### Comparison of crystals of space group P2_1/c by formation energy and minimum direct gap

Runs with r2SCAN in GPAW give the formation energy and minimum direct gap of 13 crystals of space group P2_1/c shown below. Unlike the other values, the mean atomic mass follows directly from the formula.

| crystal | formation energy (eV/atom) | mean atomic mass (u) | minimum direct gap (eV) |
|---|---|---|---|
| Zn2SiSnO6 | −1.95 | 37.4 | 2.98 |
| LuScAl2O6 | −3.34 | 37.0 | 3.73 |
| SiGeO4 | −2.29 | 27.5 | 3.88 |
| HgP4 | 0.01 | 64.9 | 0.89 |
| ZrSe2 | −1.48 | 83.1 | 1.00 |
| HfSnO4 | −2.79 | 60.2 | 3.35 |
| ZrO2 | −3.77 | 41.1 | 4.20 |
| LuScAl2S6 | −1.62 | 46.6 | 1.46 |
| Na3LuF6 | −3.50 | 35.8 | 6.39 |
| K2SnI6 | −1.16 | 106.5 | 1.19 |
| ZrS2 | −1.79 | 51.8 | 1.30 |
| LaYAl2O6 | −3.35 | 37.8 | 4.02 |
| CuP2 | −0.16 | 41.8 | 1.01 |

The minimum direct gap ranges from 0.89 eV for HgP4 to 6.39 eV for Na3LuF6. As a rule, where the formation energy is higher, the minimum direct gap is smaller. Exceptions exist, among them SiGeO4 and LuScAl2O6. The formation energy of SiGeO4 is higher (−2.29 eV/atom versus −3.34 eV/atom), while its minimum direct gap is larger (3.88 eV versus 3.73 eV). Replacing one element by the next one down its group lowers the minimum direct gap each time: ZrO2 4.20 eV, ZrS2 1.30 eV, ZrSe2 1.00 eV.